**Table of density and mean nearest-neighbour distance for crystals of three elements**

This table lists the density and mean nearest-neighbour distance of 8 crystals of three elements, calculated with PW91 in SIESTA 5.4.2. No calculation is needed for the mean atomic mass, since the formula fixes it.

```
crystal   structure  density (g/cm³)  mean nearest-neighbour distance (Å)  mean atomic mass (u)
Li2SnF6       P-31m             3.95                                2.040                    27
Sc2BN3        P-3m1             4.15                                2.090                    24
BaSrSi12       Amm2             3.32                                2.530                    40
Cd8SeS7        P3m1             4.79                                2.559                    75
TiTaSi2        Pmmm             7.67                                2.604                    71
In5As2P3        R3m             4.82                                2.615                    82
NaCrSe2        R-3m             4.53                                2.690                    58
BaSn2P2      I4/mmm             5.02                                2.953                    87
```

Crystals with a larger mean nearest-neighbour distance tend to have a higher mean atomic mass as well. NaCrSe2 doesn't follow this tendency: its mean nearest-neighbour distance is larger than that of Cd8SeS7 (2.690 Å against 2.559 Å), yet its mean atomic mass is lower (58 u against 75 u). The mean nearest-neighbour distance hardly tells BaSrSi12 and Cd8SeS7 apart (2.530 Å against 2.559 Å). The mean atomic mass does, with 40 u against 75 u.